Worked example: bulk modulus and elastic constant C33 of crystals that contain lead

For this exercise we take 16 crystals that contain lead and tabulate their bulk modulus and elastic constant C33. Every value was calculated with LDA, using CP2K 2026.2.

| crystal | structure | bulk modulus (GPa) | C33 (GPa) |
|---|---|---|---|
| ZnPbO2 | P4mm | 47.6 | 25 |
| CdPbTeSe | R3m | 60.0 | 81 |
| ZnPb2Te2S | P-3m1 | 59.8 | 86 |
| Pb2SeS | R-3m | 61.5 | 90 |
| Pb6SeS5 | P-3m1 | 63.7 | 92 |
| CdPbSe2 | R-3m | 67.3 | 93 |
| SiGe2Pb | P-4m2 | 62.1 | 99 |
| Ge5Pb | I-4m2 | 61.3 | 101 |
| ZnPbP2 | I-42d | 71.2 | 109 |
| ZnPbAsP | P3m1 | 62.3 | 126 |
| SnPb3Te3Se | P4/mmm | 51.4 | 138 |
| CaPbO3 | R-3 | 122.9 | 156 |
| SnPb2SeS2 | I4/mmm | 63.1 | 160 |
| Si5Pb | P3m1 | 78.9 | 166 |
| Si2PbC3 | I-4m2 | 186.8 | 305 |
| Si3PbC4 | P3m1 | 191.6 | 476 |

As a general tendency, where the bulk modulus is higher, the elastic constant C33 is higher too. This does not hold for every pair. Although the bulk modulus of Pb6SeS5 (63.7 GPa) is higher than that of SnPb3Te3Se (51.4 GPa), the elastic constant C33 of Pb6SeS5 is lower: 92 GPa against 138 GPa.

Likewise, CdPbSe2 has a higher bulk modulus than ZnPbAsP (67.3 GPa and 62.3 GPa respectively), while its elastic constant C33 is lower (93 GPa and 126 GPa). If we group together the 4 crystals that contain silicon, their bulk moduli average 129.8 GPa. The other crystals average 66.0 GPa. The highest bulk modulus in the table belongs to Si3PbC4, at 191.6 GPa, and the lowest to ZnPbO2, at 47.6 GPa.

These calculations say nothing about whether each crystal can be made, and a number of them exist only on paper.